Computed surface energy and mean nearest-neighbour distance in films that contain cadmium

Here are the surface energy and mean nearest-neighbour distance I got for 12 films that contain cadmium. All values were calculated in SevenNet 0.13.0 with SevenNet-l3i5.

```json
[
  {"crystal": "CdAg2(001)", "crystal structure": "Immm", "film": "13.5 Å", "surface energy (J/m²)": 0.83, "mean nearest-neighbour distance (Å)": 2.920},
  {"crystal": "Zn2CdO3(110)", "crystal structure": "Cmc2_1", "film": "10.1 Å", "surface energy (J/m²)": 0.80, "mean nearest-neighbour distance (Å)": 1.997},
  {"crystal": "AlInCdO4(11-20)", "crystal structure": "R3m", "film": "6.6 Å", "surface energy (J/m²)": 0.77, "mean nearest-neighbour distance (Å)": 1.980},
  {"crystal": "CdPtPb(100)", "crystal structure": "P4/nmm", "film": "11.8 Å", "surface energy (J/m²)": 0.46, "mean nearest-neighbour distance (Å)": 2.804},
  {"crystal": "CdS(10-10)", "crystal structure": "NiAs type", "film": "9.9 Å", "surface energy (J/m²)": 0.36, "mean nearest-neighbour distance (Å)": 2.706},
  {"crystal": "Zn2CdSe2S(11-20)", "crystal structure": "P3m1", "film": "8.1 Å", "surface energy (J/m²)": 0.34, "mean nearest-neighbour distance (Å)": 2.410},
  {"crystal": "Cd5Se2S3(11-20)", "crystal structure": "R3m", "film": "4.2 Å", "surface energy (J/m²)": 0.25, "mean nearest-neighbour distance (Å)": 2.504},
  {"crystal": "ZnCdTeSe(11-20)", "crystal structure": "R3m", "film": "8.8 Å", "surface energy (J/m²)": 0.24, "mean nearest-neighbour distance (Å)": 2.550},
  {"crystal": "CdTe(10-10)", "crystal structure": "P3_221", "film": "9.3 Å", "surface energy (J/m²)": 0.23, "mean nearest-neighbour distance (Å)": 2.803},
  {"crystal": "Cd5Te2SeS2(11-20)", "crystal structure": "R3m", "film": "8.7 Å", "surface energy (J/m²)": 0.19, "mean nearest-neighbour distance (Å)": 2.630},
  {"crystal": "CaCdS2O8(010)", "crystal structure": "Amm2", "film": "6.9 Å", "surface energy (J/m²)": 0.18, "mean nearest-neighbour distance (Å)": 1.626},
  {"crystal": "Cd2PCl(11-20)", "crystal structure": "R3m", "film": "4.3 Å", "surface energy (J/m²)": 0.16, "mean nearest-neighbour distance (Å)": 2.477}
]
```

The smallest mean nearest-neighbour distance belonged to CaCdS2O8(010) (1.626 Å) and the largest mean nearest-neighbour distance to CdAg2(001) (2.920 Å). Plotting the mean nearest-neighbour distance against the surface energy for these crystals gave no clear pattern.